# Calculated minimum direct gap and effective electron mass for crystals of four elements

The table below lists the minimum direct gap and effective electron mass of 12 crystals of four elements, calculated with PBEsol in GPAW. All calculations started from structures that had been relaxed with r2SCAN. The mean atomic mass was not a result of the calculations. It follows from the formula. These calculations said nothing about whether each crystal can be made. Some are known only on paper.

| crystal | mean atomic mass (u) | minimum direct gap (eV) | electron mass (mₑ) |
|---|---|---|---|
| Al4Sb2AsP (Pm) | 57.17 | 0.39 | 0.1 |
| ZnBeHgTe3 (Cm) | 109.63 | 0.85 | 0.1 |
| SrTiAl2O6 (P4/mmm) | 28.54 | 0.88 | 0.9 |
| Sc2BeP2S (P-6m2) | 32.16 | 1.07 | 0.6 |
| BePb2SeS2 (P3m1) | 94.42 | 1.19 | 0.5 |
| In2Au2SeS3 (C2) | 99.84 | 1.35 | 0.4 |
| NbPb2BiO6 (I4/m) | 81.23 | 1.55 | 0.4 |
| ScCuSeS (Pmm2) | 54.88 | 1.57 | 1.0 |
| SnPbI2F2 (P4mm) | 102.95 | 1.72 | 0.4 |
| Mg5Zn3Se4S4 (Cm) | 47.61 | 1.78 | 0.2 |
| BaCaTi2O6 (P4/mmm) | 36.91 | 2.07 | 0.6 |
| SnPbCl2F2 (P4mm) | 72.47 | 2.96 | 0.4 |

No clear trend linked the effective electron mass to the minimum direct gap in this set of crystals. The largest minimum direct gap in the table was found for SnPbCl2F2, at 2.96 eV. The smallest minimum direct gap was that of Al4Sb2AsP, at 0.39 eV. We split the table into the 4 crystals that contain lead and the rest. Their mean minimum direct gaps were 1.85 eV and 1.25 eV.